Maximum zone-centre phonon frequency without LO shift, band gap and mean nearest-neighbour distance of crystals that contain potassium

Calculations with PBEsol in SIESTA gave the maximum zone-centre phonon frequency without LO shift, band gap and mean nearest-neighbour distance of 18 crystals that contain potassium. The table below shows the results.

```
crystal            structure  max. phonon at Γ, no LO shift (cm⁻¹)  band gap (eV)  mean nearest-neighbour distance (Å)
K2TaNbO6              P4/mmm                                   833            1.4                                 2.16
KNbO3                   Amm2                                   568            1.7                                 2.09
K2PdF4                P4/mmm                                   535            1.3                                 2.19
KCu4O3                P4/mmm                                   442            0.0                                 2.16
KLi4Ag3S4              P-43m                                   378            1.0                                 2.58
KLiTe                 P4/nmm                                   349            2.5                                 3.06
K2TiBr2Cl4              Imm2                                   347            1.3                                 2.61
KAu3Se2                P-3m1                                   254            0.9                                 2.68
K3AuO                  Pm-3m                                   252            0.4                                 2.81
K4PbP2                  R-3m                                   237            0.0                                 3.04
KNaGa2Te4               I422                                   229            0.3                                 2.87
KNaTe                 P4/nmm                                   192            2.0                                 3.25
RbKPtI6                F-43m                                   188            0.0                                 2.95
KGaHg2                 F-43m                                   185            0.0                                 3.12
K2AgAs              P6_3/mmc                                   154            0.0                                 3.05
K2InAs              P6_3/mmc                                   139            0.0                                 3.24
CsKBr2                 P-3m1                                   130            4.4                                 3.37
KCdI3       cubic perovskite                                   124            0.0                                 3.20
```

Of the crystals in the table, K2TaNbO6 has the highest maximum zone-centre phonon frequency without LO shift, at 833 cm⁻¹. KCdI3 has the lowest, at 124 cm⁻¹. The maximum zone-centre phonon frequency without LO shift and the mean nearest-neighbour distance tend to move in opposite directions. A higher maximum zone-centre phonon frequency without LO shift usually goes with a smaller mean nearest-neighbour distance.

The tendency does not hold for KLiTe and KNaGa2Te4. The maximum zone-centre phonon frequency without LO shift of KLiTe is higher: 349 cm⁻¹ against 229 cm⁻¹. But its mean nearest-neighbour distance is larger: 3.06 Å against 2.87 Å. The comparison of KNaTe with K2AgAs also runs against the tendency. The maximum zone-centre phonon frequency without LO shift of KNaTe is 192 cm⁻¹, and that of K2AgAs is 154 cm⁻¹. The mean nearest-neighbour distance of KNaTe, however, is larger, at 3.25 Å compared with 3.05 Å.